# Crystals that contain antimony: minimum direct gap and volume per atom

Values of minimum direct gap and volume per atom for 16 crystals that contain antimony follow. They were calculated with PBEsol in Quantum ESPRESSO. The formula alone gives the mean atomic mass. It is not a calculated result.

| crystal | structure | minimum direct gap (eV) | volume per atom (Å³) | mean atomic mass (u) |
|---|---|---|---|---|
| Al3InSb4 | R3m | 0.8 | 30.38 | 85.35 |
| Al5Sb3Te3 | Pmm2 | 0.8 | 30.31 | 80.27 |
| Sr2AuSb | Heusler | 0.7 | 29.21 | 123.49 |
| Al4Sb3As | Amm2 | 0.5 | 27.50 | 68.52 |
| Al2Ga2Sb3As | P-4m2 | 0.6 | 27.29 | 79.20 |
| Al7Sb3As4 | R3m | 0.5 | 25.47 | 60.99 |
| Ca4BiSbO | I4mm | 1.1 | 25.36 | 72.44 |
| Ca2AuSb | Heusler | 0.2 | 25.25 | 99.72 |
| Al4SbAs2P | P-42m | 0.5 | 23.69 | 51.31 |
| LiSbSeO | R3m | 1.9 | 16.93 | 55.92 |
| Mg3SbN | Pm-3m | 1.0 | 16.37 | 41.74 |
| PbSb2O6 | P-31m | 2.3 | 14.74 | 60.75 |
| NaV4SbO12 | P-1 | 1.5 | 14.17 | 30.03 |
| TlSn2SbO6 | Amm2 | 1.3 | 13.78 | 65.96 |
| InPb2SbO6 | P4/mmm | 1.4 | 13.78 | 74.70 |
| BSbO4 | P3_121 | 2.5 | 11.49 | 32.76 |

Volume per atom and mean atomic mass tend to rise together. Compared with InPb2SbO6, Al4SbAs2P has the larger volume per atom (23.69 Å³ against 13.78 Å³), yet its mean atomic mass of 51.31 u is lower than the 74.70 u of InPb2SbO6.